For 16 crystals of three elements, the elastic constant C33 and maximum zone-centre phonon frequency without LO shift were calculated with PBE using CP2K. The results are tabulated below.

<table>
<tr><th>crystal</th><th>structure</th><th>C33 (GPa)</th><th>max. phonon at Γ, no LO shift (cm⁻¹)</th></tr>
<tr><td>TaSiGe2</td><td>P-4m2</td><td>127.78</td><td>309</td></tr>
<tr><td>ZrWTe8</td><td>P422</td><td>75.42</td><td>197</td></tr>
<tr><td>Ga2AsP</td><td>P3m1</td><td>148.38</td><td>336</td></tr>
<tr><td>ZrGeO4</td><td>P-4m2</td><td>164.72</td><td>674</td></tr>
<tr><td>HfSiC2</td><td>R3m</td><td>360.39</td><td>762</td></tr>
<tr><td>Ti2BrN</td><td>P-6m2</td><td>254.85</td><td>392</td></tr>
<tr><td>Rb2PtSi2</td><td>P-3m1</td><td>191.06</td><td>655</td></tr>
<tr><td>Hf2As2S</td><td>P-3m1</td><td>14.15</td><td>263</td></tr>
<tr><td>ScInO3</td><td>R3</td><td>166.25</td><td>589</td></tr>
<tr><td>Li2InPb</td><td>P4/mmm</td><td>55.76</td><td>287</td></tr>
<tr><td>Ta2CS</td><td>R-3m</td><td>343.33</td><td>688</td></tr>
<tr><td>Al2SbAs</td><td>P3m1</td><td>121.61</td><td>347</td></tr>
<tr><td>Al2CuRu</td><td>P4/mmm</td><td>224.15</td><td>397</td></tr>
<tr><td>AlNiCu</td><td>I4mm</td><td>181.47</td><td>296</td></tr>
<tr><td>CdPtPb</td><td>P4/nmm</td><td>97.86</td><td>126</td></tr>
<tr><td>CoPt2Si6</td><td>I4/mmm</td><td>223.42</td><td>402</td></tr>
</table>

A higher elastic constant C33 tended to go with a higher maximum zone-centre phonon frequency without LO shift. Ti2BrN and ZrGeO4 went against this tendency. Ti2BrN had the higher elastic constant C33 (254.85 GPa against 164.72 GPa), yet its maximum zone-centre phonon frequency without LO shift (392 cm⁻¹) was lower than that of ZrGeO4 (674 cm⁻¹). AlNiCu and Al2SbAs did not follow the tendency either. Although AlNiCu had the higher elastic constant C33, 181.47 GPa to 121.61 GPa, its maximum zone-centre phonon frequency without LO shift of 296 cm⁻¹ was lower than the 347 cm⁻¹ found for Al2SbAs. The 3 crystals that contain arsenic had a mean elastic constant C33 of 94.71 GPa. The others had a mean of 189.73 GPa. Of all entries, HfSiC2 gave the highest elastic constant C33 (360.39 GPa) and Hf2As2S the lowest (14.15 GPa).